Here are 7 crystals of three elements with their minimum optical phonon frequency and formation energy. Every value comes from a SevenNet-l3i5 calculation in SevenNet.

| crystal | structure | min. optical phonon at Γ (cm⁻¹) | formation energy (eV/atom) |
|---|---|---|---|
| BaSiB12 | P4/mmm | -250.5 | 0.0268 |
| CoCuPt | P3m1 | 74.7 | 0.0256 |
| Ag2PdSn | Pm | 44.6 | -0.1977 |
| NiPt2Sn | P4/mmm | 54.0 | -0.3893 |
| Al5AsP4 | R3m | 61.4 | -0.6148 |
| SnSiO4 | Cmmm | 145.7 | -1.9965 |
| Sc3AlO6 | R32 | 144.1 | -3.3517 |

Crystals with a higher formation energy tend to have a lower minimum optical phonon frequency, though not in every case. Take CoCuPt and NiPt2Sn: the formation energy is higher for CoCuPt (0.0256 eV/atom against -0.3893 eV/atom), but the minimum optical phonon frequency is higher (74.7 cm⁻¹ against 54.0 cm⁻¹). The minimum optical phonon frequency spans from BaSiB12, at -250.5 cm⁻¹, to SnSiO4, at 145.7 cm⁻¹. When a phonon frequency in the table is negative, read it as imaginary. The structure with that frequency is not stable in this form.